Here are 11 films with (11-20) faces. The surface energy and ionisation energy in each row come from PBE calculations run in the unnamed code.

```
crystal              crystal structure   film  surface energy (J/m²)  ionisation energy (eV)
NaBiS2(11-20)                     R-3m  4.1 Å                  0.242                   4.947
AlGaBAs3(11-20)                   P3m1  5.8 Å                  0.436                   4.571
GeSn4C3(11-20)                    P3m1  7.5 Å                  0.796                   4.572
CdPbTeS(11-20)                     R3m  6.4 Å                  0.131                   5.052
Zn2Hg3Te3Se2(11-20)                R3m  8.9 Å                  0.088                   5.224
Hg3TeS2(11-20)                    P3m1  6.6 Å                  0.122                   5.397
GeSn2Te2Se(11-20)                 P3m1  6.5 Å                  0.294                   4.713
K2PtC2(11-20)                    P-3m1  7.8 Å                  0.373                   2.627
Al3As2P(11-20)                    P3m1  8.0 Å                  0.740                   5.481
InN(11-20)                    wurtzite  9.0 Å                  1.258                   5.344
Al2Ga3P5(11-20)                    R3m  7.8 Å                  0.799                   5.550
```

The ionisation energy and the surface energy vary here without any clear connection. Hg3TeS2(11-20) (ionisation energy 5.397 eV) and InN(11-20) (ionisation energy 5.344 eV) are nearly level in ionisation energy. In surface energy they differ clearly, 0.122 J/m² against 1.258 J/m².